Calculated values of the maximum shift of a host atom and defect formation energy follow for 9 silicon vacancies. The method is PET-OMAD-S, and the program is UPET.

```
crystal	crystal structure	defect	max. shift of a host atom (Å)	defect formation energy (eV)
Si2Ge	Cm	Si vacancy (site 3 of 8), cell of 23 atoms	0.712	2.496
LiRh2Si2	P4/mbm	Si vacancy, cell of 29 atoms	0.458	1.504
Ni2SiGe	Pmm2	Si vacancy, cell of 31 atoms	0.109	2.160
TiTaSi4	F222	Si vacancy (10-fold site), cell of 35 atoms	0.103	2.246
Si4GeC3	Cm	Si vacancy (site 1 of 4), cell of 31 atoms	1.747	0.511
Si7C	P-43m	Si vacancy (next to 1 C), cell of 31 atoms	0.440	2.196
WMoSi4	C2/m	Si vacancy (next to 2 Mo, 5 Si and 3 W), cell of 35 atoms	0.148	2.237
Si5GeSn6	Cm	Si vacancy (site 1 of 5), cell of 23 atoms	1.954	0.950
SiGeSe2S2	C2	Si vacancy, cell of 29 atoms	2.061	3.323
```

The defect formation energy ranges from 0.511 eV for the Si vacancy in Si4GeC3 to 3.323 eV for the Si vacancy in SiGeSe2S2. No clear connection between the defect formation energy and the maximum shift of a host atom can be seen here. The defects considered carry no charge, and the reference for exchanged atoms is the pure elements.